## Table of electron affinity and ionisation energy for films with (11-20) faces that contain nitrogen

Calculations with HSE06, performed in VASP, provide the electron affinity and ionisation energy of the 13 films with (11-20) faces that contain nitrogen tabulated below. The geometries were not optimized with the present method. They had been relaxed with PBE in advance.

| crystal | crystal structure | film | electron affinity (eV) | ionisation energy (eV) |
|---|---|---|---|---|
| Al2PN(11-20) | R3m | 7.0 Å | 3.602 | 5.79 |
| ScInN2(11-20) | R-3m | 9.9 Å | 3.523 | 4.82 |
| B2PN(11-20) | R3m | 5.8 Å | 3.783 | 5.86 |
| InAlN2(11-20) | P3m1 | 5.0 Å | 4.092 | 5.81 |
| In2PN(11-20) | P3m1 | 7.8 Å | 4.439 | 5.65 |
| InN(11-20) | wurtzite | 9.0 Å | 4.849 | 5.98 |
| AlB3N4(11-20) | P3m1 | 5.4 Å | 2.639 | 6.31 |
| AlN(11-20) | P6_3/mmc | 8.3 Å | 2.410 | 5.49 |
| MgZrN2(11-20) | R-3m | 8.0 Å | 2.599 | 4.35 |
| YAlN2(11-20) | R3m | 6.8 Å | 1.867 | 4.16 |
| Sr4HN2F(11-20) | – | 8 Å, H at the surface | 1.364 | 2.80 |
| Sr2NF(11-20) | – | 8 Å, F at the surface | 1.609 | 2.78 |
| ZnGeN2(11-20) | R3m | 6.4 Å | 4.672 | 6.36 |

Of all crystals listed, InN(11-20) shows the largest electron affinity (4.849 eV). At the other end of the range stands Sr4HN2F(11-20), with 1.364 eV. The ionisation energy and the electron affinity show a broad tendency to go together. Crystals with a higher ionisation energy mostly also have a larger electron affinity. Against this tendency, AlB3N4(11-20) has a higher ionisation energy than In2PN(11-20) (6.31 eV and 5.65 eV) but a smaller electron affinity (2.639 eV and 4.439 eV). A similar ionisation energy does not imply a similar electron affinity. For AlB3N4(11-20) and ZnGeN2(11-20), the ionisation energy is 6.31 eV and 6.36 eV, respectively, while the electron affinity is 2.639 eV and 4.672 eV. A comparison of group means shows that the 4 crystals that contain indium average 4.226 eV in electron affinity, and the others 2.727 eV.